For 6 crystals that contain platinum, the mean nearest-neighbour distance and density given here were computed with MACE-MPA-0, using MACE. No calculation lies behind the mean atomic mass, which is determined by the composition given in the formula.

| crystal | mean atomic mass (u) | mean nearest-neighbour distance (Å) | density (g/cm³) |
|---|---|---|---|
| PtSn4 (P4/nbm) | 134 | 2.8418 | 9.0 |
| Pt3Sn4 (C2/m) | 151 | 2.7430 | 11.5 |
| MnCo4Ni2Pt (I4/mmm) | 75 | 2.5430 | 10.5 |
| NiPt5Si5Ge (Pm) | 104 | 2.4243 | 12.0 |
| Co2PdPtSiGe3 (Pm) | 83 | 2.3816 | 9.5 |
| CoPtO2 (R-3m) | 72 | 1.9674 | 10.9 |

As a rule, though with exceptions, a crystal whose mean atomic mass is higher also has a larger mean nearest-neighbour distance. Compare Pt3Sn4 with PtSn4. The former has the higher mean atomic mass, 151 u against 134 u, but its mean nearest-neighbour distance is smaller, 2.7430 Å against 2.8418 Å.